Calculated values for crystals of space group Pm-3m, formation energy, Debye temperature and longitudinal speed of sound

The following table gives calculated formation energy, Debye temperature and longitudinal speed of sound for 9 crystals of space group Pm-3m. The calculations used r2SCAN and were carried out in VASP.

```
crystal   formation energy (eV/atom)  elastic Debye temperature (K)  longitudinal speed of sound (km/s)
Mg3CuO4                       -2.453                         797.28                                 8.6
Mg3CdO4                       -2.444                         668.70                                 7.7
Ca3SnSe4                      -1.846                         303.81                                 4.7
MgCd3O4                       -1.601                         426.22                                 5.8
Sc3AlC                        -0.727                         663.79                                 8.5
Pb4TeSe3                      -0.606                         198.87                                 3.3
Pb4Te3S                       -0.498                         192.24                                 3.2
CaB6                          -0.476                         935.93                                10.6
HgPb3Te4                      -0.364                         163.22                                 2.9
```

The longitudinal speed of sound spans a range from 2.9 km/s for HgPb3Te4 up to 10.6 km/s for CaB6. Sorting by Debye temperature and by longitudinal speed of sound gives broadly similar orders, since crystals with a higher Debye temperature tend to have a higher longitudinal speed of sound. Mg3CdO4 and Sc3AlC go against this tendency. The Debye temperature of Mg3CdO4 (668.70 K) is higher than that of Sc3AlC (663.79 K), yet its longitudinal speed of sound (7.7 km/s) is lower than the longitudinal speed of sound of Sc3AlC (8.5 km/s). Group the rows into the 3 crystals that contain lead and the rest. The first group has a mean longitudinal speed of sound of 3.1 km/s, the second a mean of 7.7 km/s.